## Elastic constant C11, maximum zone-centre phonon frequency without LO shift and elastic constant C13 across a set of crystals of space group P3m1

Here we look at 8 crystals of space group P3m1. For each one, the elastic constant C11, maximum zone-centre phonon frequency without LO shift and elastic constant C13 were computed with SevenNet-0, using SevenNet, and the results are collected in the table.

| crystal | C11 (GPa) | max. phonon at Γ, no LO shift (cm⁻¹) | C13 (GPa) |
|---|---|---|---|
| PdPtSbI | 110 | 146 | 90.7 |
| In3TlSb4 | 52 | 160 | 26.0 |
| NiPtGe3 | 123 | 178 | 103.3 |
| InCoNi | 201 | 195 | 110.9 |
| Co3NiSiSn | 254 | 295 | 132.0 |
| CoCuSbP | 157 | 304 | 92.1 |
| YZr3HfAlN2 | 184 | 436 | 96.4 |
| Si5Ge2PbC4 | 122 | 830 | 53.5 |

Of all the crystals listed, Co3NiSiSn has the highest elastic constant C11 and In3TlSb4 the lowest elastic constant C11, with 254 GPa and 52 GPa. As a rough rule, crystals with a higher elastic constant C13 also tend to have a higher elastic constant C11.

The trend breaks for PdPtSbI and Si5Ge2PbC4: PdPtSbI has a higher elastic constant C13 (90.7 GPa, against 53.5 GPa for Si5Ge2PbC4), but the elastic constant C11 of PdPtSbI is lower, at 110 GPa against 122 GPa. Splitting the table helps here. Crystals that contain cobalt, 3 in all, average 204 GPa in elastic constant C11, and the rest average 118 GPa.